# Table of maximum shift of a host atom, defect formation energy and maximum atomic spin moment: point defects in crystals that contain gallium

PBEsol calculations in GPAW gave the maximum shift of a host atom, defect formation energy and maximum atomic spin moment listed here for 8 point defects in crystals that contain gallium.

| crystal | crystal structure | defect | max. shift of a host atom (Å) | defect formation energy (eV) | max. spin moment of an atom (μB) |
|---|---|---|---|---|---|
| Mn3Ga | I4/mmm | Mn vacancy (site 1 of 2), cell of 31 atoms | 0.099 | 1.57 | 2.642 |
| AlGa4InAs6 | P3m1 | Al-on-As antisite (site 3 of 6), cell of 36 atoms | 0.268 | 2.35 | 0.007 |
| GaS | – | Ga-on-S antisite, sheet, cell of 36 atoms | 0.743 | 5.00 | 0.104 |
| Al3GaBiAs3 | R3m | Al vacancy (next to 1 As and 3 Bi), cell of 31 atoms | 0.413 | 0.76 | 0.081 |
| Hf6Ga2Fe | P-62m | Fe-on-Hf antisite (13-fold site), cell of 27 atoms | 0.111 | 1.38 | 2.292 |
| Al3GaP4 | P-43m | P interstitial, cell of 33 atoms | 1.121 | 3.17 | 0.107 |
| MnGaCo2 | Heusler | Mn vacancy, cell of 31 atoms | 0.021 | 2.54 | 2.579 |
| MnGa2Co | I4/mmm | Mn-on-Co antisite, cell of 32 atoms | 0.031 | 0.35 | 2.554 |

The maximum shift of a host atom is largest for the P interstitial in Al3GaP4, at 1.121 Å, and smallest for the Mn vacancy in MnGaCo2, at 0.021 Å. Where the maximum shift of a host atom is larger, the maximum atomic spin moment tends to be smaller. Compare the P interstitial in Al3GaP4 and the Al-on-As antisite in AlGa4InAs6: the maximum shift of a host atom is 1.121 Å against 0.268 Å, so larger for the P interstitial in Al3GaP4, but the maximum atomic spin moment of the P interstitial in Al3GaP4, 0.107 μB, is larger than the 0.007 μB of the Al-on-As antisite in AlGa4InAs6. Neutral defects only, and atoms are exchanged with the pure elements.